# Calculated Fermi velocity and volume per atom of crystals of space group R-3m that contain carbon

We computed the Fermi velocity and volume per atom of 8 crystals of space group R-3m that contain carbon with PBE in the unnamed code. The values are listed below.

```
crystal	mean Fermi velocity (×10⁵ m/s)	volume per atom (Å³)
TaNbC2	7.32	11.247
ScNbC2	5.56	11.780
HfTaC2	7.42	11.820
Sc2CN	4.12	12.156
W2SiC	4.97	12.940
Mo2SiC	3.95	13.004
Nb2SiC	4.69	14.281
Y2CN	3.67	15.617
```

At the two ends of the range in volume per atom are Y2CN, with 15.617 Å³, and TaNbC2, with 11.247 Å³. Looking down the table, one sees that the Fermi velocity mostly runs opposite to the volume per atom: crystals with a larger volume per atom usually have a lower Fermi velocity. HfTaC2 is an exception to this trend: its volume per atom is larger than that of TaNbC2 (11.820 Å³ against 11.247 Å³), yet its Fermi velocity is higher (7.42 ×10⁵ m/s against 7.32 ×10⁵ m/s). ScNbC2 and HfTaC2 have nearly the same volume per atom (11.780 Å³ and 11.820 Å³), but their Fermi velocity differs clearly: 5.56 ×10⁵ m/s for ScNbC2 and 7.42 ×10⁵ m/s for HfTaC2.